**Calculated densities of crystals of three elements**

The 15 crystals of three elements in the table below are compared by their densities, which were computed with SIESTA 5.4.2 at the PBE level. Unlike the other columns, the mean atomic mass was not calculated but taken from the formula of each crystal.

```
crystal    structure  density (g/cm³)  mean atomic mass (u)
Si5GeN8           Pm            3.484                    23
ZnIn2Se4      spinel            5.494                    87
TaNbN           P3m1           11.633                    96
MgPdF4          Cmmm            4.399                    34
LaAlO3          Imma            6.339                    43
ZrSiC2        P6_3mc            4.364                    36
Zn3Ag3Sn2       Pmm2            8.136                    95
MoBiN3          P4mm            7.763                    69
CoAuSn2           R3           10.045                   123
Ti2Zn5Rh      I4/mmm            7.468                    66
LaPd2Si2      I4/mmm            7.260                    82
Zn4SnO5          R3m            5.623                    46
In4AsP3        P-43m            4.709                    78
Zn2SeS          R-3m            5.468                    60
ScGaO3          C2/m            4.427                    33
```

The density and the mean atomic mass appear to be linked, since a higher density generally comes with a higher mean atomic mass in this set. An example that breaks the trend is LaAlO3, whose density of 6.339 g/cm³ is higher than the 4.709 g/cm³ of In4AsP3, but whose mean atomic mass of 43 u is lower than the 78 u of In4AsP3.

Density is the mean atomic mass divided by the volume per atom, so heavier atoms can be offset by a larger volume. This is what happens for In4AsP3: its volume per atom is 27.6 Å³, compared with 11.2 Å³ for LaAlO3, which makes it the less dense of the two even though its atoms are heavier. The same kind of deviation also appears for Ti2Zn5Rh and ZnIn2Se4. Although Ti2Zn5Rh has the higher density, with 7.468 g/cm³ compared to 5.494 g/cm³ for ZnIn2Se4, its mean atomic mass is lower, at 66 u against 87 u. Since the atoms of ZnIn2Se4 take up more room than those of Ti2Zn5Rh (26.4 Å³ against 14.6 Å³), it ends up less dense despite its heavier atoms. Density being mean atomic mass over volume per atom, this difference in volume accounts for the result.